For 9 crystals that contain indium, the table gives the Fermi velocity and mean nearest-neighbour distance. The calculations used PBE as implemented in VASP. The column for mean atomic mass is derived from the formula alone.

| crystal | structure | mean Fermi velocity (×10⁵ m/s) | mean atomic mass (u) | mean nearest-neighbour distance (Å) |
|---|---|---|---|---|
| In2TeC | R-3m | 7.873 | 92.3 | 2.6289 |
| AlInNi2 | P4/mmm | 6.950 | 64.8 | 2.6292 |
| MnAlInCu | P4mm | 4.300 | 65.1 | 2.6520 |
| GaInPt | half-Heusler | 9.977 | 126.5 | 2.7144 |
| YInPd | half-Heusler | 2.650 | 103.4 | 2.8952 |
| GaInSb2 | R-3m | 8.657 | 107.0 | 2.9449 |
| InCd | CsCl type | 13.418 | 113.6 | 3.2289 |
| In3Sb | Pmm2 | 8.113 | 116.6 | 3.2669 |
| InPb | CsCl type | 12.448 | 161.0 | 3.3863 |

Of all entries, InPb has the largest mean nearest-neighbour distance (3.3863 Å). In2TeC has the smallest (2.6289 Å). Where the mean atomic mass is higher, the mean nearest-neighbour distance is usually larger too. For GaInPt and GaInSb2 the order is not as expected. GaInPt has a higher mean atomic mass (126.5 u against 107.0 u) and a smaller mean nearest-neighbour distance (2.7144 Å against 2.9449 Å).